I ran PBEsol calculations in GPAW on 7 crystals of space group P2_1 that contain sulfur to get their density, formation energy and lattice parameter a. The table gives the results. Mean atomic masses follow from the formulas and are given here only for comparison.

| crystal | mean atomic mass (u) | density (g/cm³) | formation energy (eV/atom) | a (Å) |
|---|---|---|---|---|
| LiGaS2 | 35.20 | 2.878 | -0.99 | 6.542 |
| Na3PSe2S2 | 40.25 | 2.996 | -0.83 | 7.083 |
| Rb2B2SeS5 | 43.18 | 3.061 | -0.74 | 5.787 |
| Na3AsSe2S2 | 45.74 | 3.324 | -0.73 | 7.160 |
| Co2GeSeS2 | 55.60 | 6.577 | -0.49 | 5.521 |
| In4Se3S | 91.03 | 6.092 | -0.49 | 6.034 |
| Ir2SbAsS2 | 107.54 | 10.419 | -0.58 | 5.901 |

There is a tendency for the density to be higher in crystals whose formation energy is higher, but it does not hold for every pair. An exception I find is In4Se3S, whose formation energy (-0.49 eV/atom) is higher than that of Ir2SbAsS2 (-0.58 eV/atom) while its density (6.092 g/cm³) is lower than that of Ir2SbAsS2 (10.419 g/cm³).